For 8 crystals of space group C2/m, the band gaps were calculated with FLEUR at the LDA level and are given in the table. The crystal structures had been relaxed with PBEsol before these calculations. Values of the mean atomic mass follow from the composition and were not obtained from the calculations.

| crystal | mean atomic mass (u) | band gap (eV) |
|---|---|---|
| PtRu | 148.1 | 0.000 |
| AgIrRu2 | 125.6 | 0.000 |
| KHgS | 90.6 | 0.898 |
| Zr4Nb3N7 | 53.0 | 0.000 |
| ZrVCo4Si4 | 49.0 | 0.000 |
| Sc2O3 | 27.6 | 3.720 |
| GaAl3N4 | 25.8 | 2.775 |
| Na2AlGaO4 | 25.8 | 3.733 |

Crystals with a larger band gap mostly have a lower mean atomic mass. One exception is KHgS. Its band gap is larger than that of ZrVCo4Si4 (0.898 eV against 0.000 eV), but its mean atomic mass, 90.6 u, is higher than that of ZrVCo4Si4, 49.0 u.